Minimum optical phonon frequency, longitudinal speed of sound and formation energy across a set of crystals that contain selenium

We take 9 crystals that contain selenium and compare their minimum optical phonon frequency, longitudinal speed of sound and formation energy, calculated with PET-MAD-S 1.6 using UPET.

```
crystal     structure  min. optical phonon at Γ (cm⁻¹)  longitudinal speed of sound (km/s)  formation energy (eV/atom)
Pb6TeSe2S3       C2/m                             30.9                               2.951                       -0.65
ZnPtSe2          C2/m                            -47.7                               3.079                       -0.40
SnPb6Se7         R-3m                             19.5                               3.158                       -0.65
Pb2SeS           R-3m                             45.6                               3.303                       -0.69
Cd2HgSeS2          Cm                             28.1                               3.524                       -0.61
Ge2SnTe2Se      P-3m1                            -91.9                               3.722                       -0.11
BeAg2SnSe4      I-42m                             46.7                               3.743                       -0.43
Mg2Zn3SeS4        R3m                             39.5                               5.332                       -1.24
Be3CdSeS3        Amm2                             62.6                               5.824                       -0.93
```

- Ge2SnTe2Se has the highest formation energy in the table, -0.11 eV/atom, while Mg2Zn3SeS4 has the lowest, -1.24 eV/atom.
- A higher minimum optical phonon frequency usually comes with a lower formation energy here, with some exceptions.
- The trend fails for BeAg2SnSe4 and Pb6TeSe2S3. BeAg2SnSe4 leads in minimum optical phonon frequency, 46.7 cm⁻¹ to 30.9 cm⁻¹, and yet its formation energy of -0.43 eV/atom is higher than the -0.65 eV/atom of Pb6TeSe2S3.
- The mean formation energy is -0.82 eV/atom for the 5 crystals that contain sulfur and -0.40 eV/atom for all the others.

A minus sign on a phonon frequency here marks an imaginary frequency. If one shows up, this form of the structure is not stable.